Crystals of space group I4/mmm that contain indium compared by Fermi velocity, density of states near the Fermi level and density

The table lists the Fermi velocity, density of states near the Fermi level and density of 7 crystals of space group I4/mmm that contain indium, calculated with PBEsol in SIESTA 5.4.2.

| crystal | mean Fermi velocity (×10⁵ m/s) | DOS within 0.2 eV of the Fermi level (states/eV per atom) | density (g/cm³) |
|---|---|---|---|
| InAu2 | 11.205 | 0.3 | 14.96 |
| InCuPd2 | 10.285 | 0.2 | 10.77 |
| InCo2Ni | 2.144 | 1.3 | 9.54 |
| InNi2Cu | 6.548 | 0.4 | 9.52 |
| Cr2In | 2.884 | 0.9 | 8.49 |
| V2In | 3.480 | 0.7 | 7.63 |
| Al2In | 12.637 | 0.4 | 4.83 |

In most pairs of crystals, the one with the higher Fermi velocity has the lower density of states near the Fermi level. Al2In goes against this: its Fermi velocity is higher than that of InCuPd2 (12.637 ×10⁵ m/s against 10.285 ×10⁵ m/s), yet its density of states near the Fermi level is higher (0.4 states/eV per atom against 0.2 states/eV per atom). The density of states near the Fermi level ranges from 0.2 states/eV per atom for InCuPd2 to 1.3 states/eV per atom for InCo2Ni.